Calculated band gaps of crystals that contain phosphorus

For 7 crystals that contain phosphorus we tabulate the band gaps. These are computed results, obtained with HISS using the unnamed code. We take the structures as relaxed with r2SCAN, a separate method from the one behind the tabulated values. Unlike the other columns, the mean atomic mass is fixed by the formula and was not computed.

```
crystal     structure  mean atomic mass (u)  band gap (eV)
MgGeP2          I-42d                 39.72            2.4
Ga2BP3         Cmc2_1                 40.53            2.2
Ga4In3P7          R3m                 60.01            2.0
In2CuPSe2       I-4m2                 80.35            1.2
In7As6P           R3m                 91.73            0.8
Ga6SbAs3P2       P3m1                 68.90            0.6
WP2              C2/m                 81.93            0.0
```

As a general trend, a crystal with a larger band gap tends to have a lower mean atomic mass. One case running against this is In2CuPSe2, whose band gap (1.2 eV) exceeds that of Ga6SbAs3P2 (0.6 eV) while its mean atomic mass (80.35 u) is higher than that of Ga6SbAs3P2 (68.90 u).